Table of density, minimum optical phonon frequency and band gap for crystals that contain tellurium

Calculations with r2SCAN in VASP yield the density, minimum optical phonon frequency and band gap of 12 crystals that contain tellurium, which the table collects.

```
crystal     structure  density (g/cm³)  min. optical phonon at Γ (cm⁻¹)  band gap (eV)
AlSnTe2        P4/mmm             5.77                           -28.78           0.00
HgTe         wurtzite             7.65                            17.06           0.00
MgCdTe2        P4/mmm             5.95                            35.02           0.00
HfSnTe4          Imma             6.70                            19.42           0.00
CdHgTeSe         P3m1             6.69                            21.18           0.00
Ge2TeSe        P4/mmm             5.96                          -128.02           0.00
ScCuTeO          Pmm2             5.70                            71.92           0.00
Bi4TeSO4         Cmmm             9.17                           -54.64           0.60
CdAg2SiTe4      I-42m             5.71                            28.43           0.63
TlAgTe           Pnma             8.55                            21.80           0.89
Sb2TeSeS           Cc             4.80                            29.91           1.21
Be2TeSe         I-42d             4.70                           116.68           2.62
```

With 116.68 cm⁻¹, Be2TeSe has the highest minimum optical phonon frequency of all, while the minimum optical phonon frequency of Ge2TeSe, -128.02 cm⁻¹, is the lowest in the table. As a tendency, the minimum optical phonon frequency is lower in those crystals whose density is higher. TlAgTe and AlSnTe2 go against this tendency: TlAgTe has the higher density of the two (8.55 g/cm³ against 5.77 g/cm³), yet its minimum optical phonon frequency, 21.80 cm⁻¹, is higher than that of AlSnTe2, -28.78 cm⁻¹. Likewise, HgTe has the higher density when compared with Ge2TeSe (7.65 g/cm³ against 5.96 g/cm³), but the minimum optical phonon frequency of HgTe, 17.06 cm⁻¹, is higher than that of Ge2TeSe, -128.02 cm⁻¹. MgCdTe2 and Ge2TeSe have nearly the same density, 5.95 g/cm³ and 5.96 g/cm³, but clearly different minimum optical phonon frequency: 35.02 cm⁻¹ against -128.02 cm⁻¹. Where the table shows a negative phonon frequency, the mode is imaginary, and the structure cannot be stable in this form.